Summary of band gaps for crystals that contain calcium

Listed below are 8 crystals that contain calcium together with their band gaps. These values were obtained from r2SCAN calculations in GPAW. The calculations were performed on structures that had been relaxed beforehand with PBE. The values of mean atomic mass were taken from the formulas and are not outputs of the calculations.

| crystal | mean atomic mass (u) | band gap (eV) |
|---|---|---|
| Ca2WSeO8 (I-4) | 39.25 | 4.431 |
| BaCaRe2H18 (P-3m1) | 25.82 | 3.938 |
| CaReH9 (P6_3/mmc) | 21.40 | 3.625 |
| Ca2TiSiO6 (P4/mmm) | 25.21 | 2.592 |
| SrCaTi2O6 (P4mm) | 31.94 | 2.228 |
| CaFe2AsP (I4mm) | 51.53 | 0.000 |
| CaPd2P2 (I4/mmm) | 62.97 | 0.000 |
| BaCa3S (Pm-3m) | 57.92 | 0.000 |

The mean atomic mass tends to decrease as the band gap increases. Crystals whose band gap is larger mostly show a lower mean atomic mass. The tendency is not followed by Ca2WSeO8 and Ca2TiSiO6. Here Ca2WSeO8 has the larger band gap, 4.431 eV compared with 2.592 eV, while its mean atomic mass of 39.25 u is higher than the value of 25.21 u for Ca2TiSiO6.

Not every crystal considered here is necessarily one that can be made. Calculations of this kind do not decide that, and some of the crystals exist only on paper.